For 14 point defects in crystals that contain aluminium, the table reports density of states near the Fermi level and defect formation energy. All entries come from r2SCAN calculations run in GPAW.

| crystal | crystal structure | defect | DOS within 0.4 eV of the Fermi level (states/eV per atom) | defect formation energy (eV) |
|---|---|---|---|---|
| Al3CuAg | P3m1 | Cu-on-Ag antisite, cell of 30 atoms | 0.26 | −0.620 |
| AlRu | CsCl type | H interstitial, cell of 33 atoms | 0.65 | 0.393 |
| MgAl2Cu | Cmcm | H interstitial, cell of 33 atoms | 0.24 | 0.492 |
| Al3NiRh2 | P-3m1 | Ni-on-Rh antisite, cell of 36 atoms | 0.51 | 0.816 |
| AlPt3 | I4/mcm | Al vacancy, cell of 31 atoms | 0.59 | 0.890 |
| TiTa2NbAl12 | Pmmm | Ta-on-Al antisite (site 2 of 6), cell of 32 atoms | 0.27 | 1.024 |
| LaAl2Ru2B | P4/mmm | B vacancy, cell of 23 atoms | 0.51 | 1.863 |
| Hf3Al2WC2 | P3m1 | W interstitial, cell of 33 atoms | 0.39 | 2.075 |
| TiAl6W | C2/m | W-on-Al antisite (next to 8 Al, 1 Ti and 3 W), cell of 24 atoms | 0.45 | 2.357 |
| Ti2NbAl9 | C2/m | Al vacancy (site 4 of 4), cell of 23 atoms | 0.48 | 2.558 |
| Al4NiRhRu2 | Pmm2 | Rh vacancy, cell of 31 atoms | 0.33 | 2.573 |
| AlPt | P2_13 | B interstitial, cell of 33 atoms | 0.18 | 2.843 |
| La3Al11 | Immm | La vacancy (site 2 of 2), cell of 27 atoms | 0.34 | 3.414 |
| TiNbAl2Ru4 | P4/mmm | Nb vacancy, cell of 31 atoms | 0.68 | 5.008 |

Sorted by defect formation energy, the crystals fall in no recognizable order of density of states near the Fermi level. Among all entries, the Nb vacancy in TiNbAl2Ru4 shows the highest defect formation energy (5.008 eV) and the Cu-on-Ag antisite in Al3CuAg the lowest (−0.620 eV). The 3 crystals that contain niobium have a mean defect formation energy of 2.863 eV, the others one of 1.554 eV.

The defects are neutral, and their energies are for atoms exchanged with the pure elements.